Crystals that contain rubidium compared by band gap and density

What this table holds is the band gap and density of 16 crystals that contain rubidium. None of it is measured: every value comes from r2SCAN calculations run in VASP 6.6.1.

| crystal | structure | band gap (eV) | density (g/cm³) |
|---|---|---|---|
| RbK2BiBr6 | Fm-3m | 3.858 | 3.21 |
| RbTl6Au4 | P-6m2 | 0.000 | 11.88 |
| CsRbBr2O6 | R3m | 4.397 | 4.13 |
| Cs3RbLi2In2I12 | R3m | 1.460 | 4.43 |
| RbIn6Ag4 | P-6m2 | 0.000 | 7.49 |
| RbScRu2O6 | I-42m | 0.000 | 6.08 |
| Rb2Al2As2O7 | Imm2 | 3.978 | 3.47 |
| RbSbO3 | cubic perovskite | 0.000 | 6.49 |
| CsRbAgBiF6 | F-43m | 2.986 | 5.35 |
| RbSrCl3 | P4/mbm | 5.619 | 2.73 |
| CsRbGa2S4 | C2 | 3.648 | 3.33 |
| Rb2Pd3Se4 | Fddd | 1.095 | 5.42 |
| RbBi2 | cubic Laves | 0.000 | 7.45 |
| CsRbO2 | Pmmn | 2.246 | 4.28 |
| Rb2KTaO8 | I-42m | 3.795 | 4.46 |
| RbCa2AsSe | I-4m2 | 0.664 | 2.60 |

If you sort by band gap, the densities tend to drop as you go, so a larger band gap mostly goes with a lower density. The tendency does not hold for every pair. Rb2KTaO8 has the larger band gap (3.795 eV against 0.664 eV for RbCa2AsSe), yet its density of 4.46 g/cm³ is higher than that of RbCa2AsSe, at 2.60 g/cm³. Of all the crystals here, the density is highest for RbTl6Au4 (11.88 g/cm³) and lowest for RbCa2AsSe (2.60 g/cm³).